The following table reports calculated densities of states near the Fermi level for 18 crystals of three elements, obtained with r2SCAN in VASP 6.6.1. The structures entering the calculations were taken from an earlier relaxation with PBE. The mean atomic mass is included for reference and is fixed by the formula, independent of the calculations.

| crystal | structure | DOS within 0.2 eV of the Fermi level (states/eV per atom) | mean atomic mass (u) |
|---|---|---|---|
| Na4IrO4 | I4/m | 1.219 | 39 |
| YCoC2 | Amm2 | 0.362 | 43 |
| SiGe4C3 | P3m1 | 0.165 | 44 |
| Al3NiRu | I4mm | 0.303 | 48 |
| Ti2SiGe | P4/mmm | 0.559 | 49 |
| WGeO4 | P4/mmm | 0.542 | 53 |
| LaNi2P2 | I4/mmm | 0.367 | 64 |
| TaVN2 | P3m1 | 0.350 | 65 |
| Al3Cu3Pt2 | P-6m2 | 0.435 | 83 |
| Ge3Pb2C3 | P3m1 | 0.187 | 84 |
| TiAl3Pt2 | P-3m1 | 0.701 | 86 |
| TaCo6W | P-6m2 | 0.435 | 90 |
| SrSbBr | Fmmm | 0.517 | 96 |
| Zn2CuAu | Heusler | 0.234 | 98 |
| TaWN2 | P-6m2 | 0.411 | 98 |
| AlAuTe2 | R-3m | 0.399 | 120 |
| Lu2AgGe2 | P4/mbm | 0.412 | 121 |
| Pt2RuTe6 | C2/m | 0.414 | 140 |

We find no evident connection between the mean atomic mass and the density of states near the Fermi level for this set of crystals.